Crystals of space group R3 that contain oxygen: mean nearest-neighbour distance, formation energy and transverse speed of sound

This section reports the mean nearest-neighbour distance, formation energy and transverse speed of sound of 10 crystals of space group R3 that contain oxygen. The values were computed at the MACE-MPA-0+D3(BJ) level using MACE. Mean atomic masses are taken from the formula of each crystal.

| crystal | mean atomic mass (u) | mean nearest-neighbour distance (Å) | formation energy (eV/atom) | transverse speed of sound (km/s) |
|---|---|---|---|---|
| Sc2GaInO6 | 37 | 2.022 | -2.821 | 3.7 |
| Al3InO6 | 29 | 1.897 | -2.843 | 4.7 |
| Li4Ta3NbO12 | 43 | 1.938 | -2.867 | 3.5 |
| YSc2InO6 | 39 | 2.120 | -3.244 | 3.7 |
| AlGa2InO6 | 38 | 1.936 | -2.274 | 3.8 |
| YSc2AlO6 | 30 | 1.995 | -3.589 | 4.4 |
| ScAlGa2O6 | 31 | 1.923 | -2.767 | 4.2 |
| Y2GaInO6 | 46 | 2.092 | -2.779 | 3.2 |
| LiTaNbAgO6 | 48 | 1.988 | -2.408 | 3.0 |
| GdGa3O6 | 46 | 1.978 | -2.425 | 3.0 |

The 4 crystals that contain aluminium have a mean transverse speed of sound of 4.3 km/s. For the others, the mean is 3.4 km/s. A higher mean atomic mass usually goes together with a lower transverse speed of sound in this table. The tendency does not hold for AlGa2InO6 and Sc2GaInO6. Of the two, AlGa2InO6 has the higher mean atomic mass, at 38 u compared with 37 u. Its transverse speed of sound, however, is higher: 3.8 km/s compared with 3.7 km/s.